Minimum direct gap and ionisation energy for a set of films with (110) faces

Given: the minimum direct gap and ionisation energy of 10 films with (110) faces, as calculated with PBE+D3(BJ) in GPAW. The structures had been relaxed beforehand with a different method, PBEsol.

| crystal | crystal structure | film | minimum direct gap (eV) | ionisation energy (eV) |
|---|---|---|---|---|
| KF(110) | rock salt | 11.3 Å | 4.7 | 5.601 |
| ZnS(110) | zinc blende | 9.5 Å | 2.5 | 6.054 |
| C(110) | diamond | 6.3 Å, H-capped | 2.3 | 3.317 |
| CsKS(110) | half-Heusler | 10.9 Å | 1.8 | 3.154 |
| SiO2(110) | C222_1 | 13.0 Å | 1.7 | 6.433 |
| GeO2(110) | rutile | 12.5 Å | 1.4 | 7.776 |
| AlP(110) | zinc blende | 9.7 Å | 1.3 | 5.724 |
| Ga2AsP(110) | I-42d | 17.7 Å | 1.3 | 5.020 |
| GaSb(110) | zinc blende | 8.6 Å | 1.0 | 4.518 |
| InCuSe2(110) | I-42d | 6.1 Å | 1.0 | 5.102 |

In this table, minimum direct gap and ionisation energy show no clear relation. GeO2(110) has the highest ionisation energy in the table, 7.776 eV. CsKS(110) has the lowest ionisation energy, 3.154 eV.